### Minimum optical phonon frequency and band gap of crystals of space group C2/c that contain oxygen: calculated values

For 7 crystals of space group C2/c that contain oxygen, the minimum optical phonon frequency and band gap were calculated with the unnamed code at the PBE level. The results are given in the table.

| crystal | min. optical phonon at Γ (cm⁻¹) | band gap (eV) |
|---|---|---|
| Ba2MnO3 | 50.92 | 0.71 |
| NaBiO2 | 70.72 | 1.22 |
| AgAsO3 | 34.94 | 0.80 |
| AgBiO2 | 25.96 | 1.17 |
| RbBiO2 | 54.33 | 2.16 |
| ScAlO3 | -199.62 | 3.97 |
| CsBiO2 | 40.99 | 2.37 |

Among the crystals listed, the band gap is largest for ScAlO3, at 3.97 eV, and smallest for Ba2MnO3, at 0.71 eV. Within this table, the minimum optical phonon frequency shows no recognisable trend with the band gap.

By convention, imaginary frequencies are listed in the table with a negative sign, and a structure for which they appear is not stable in this form.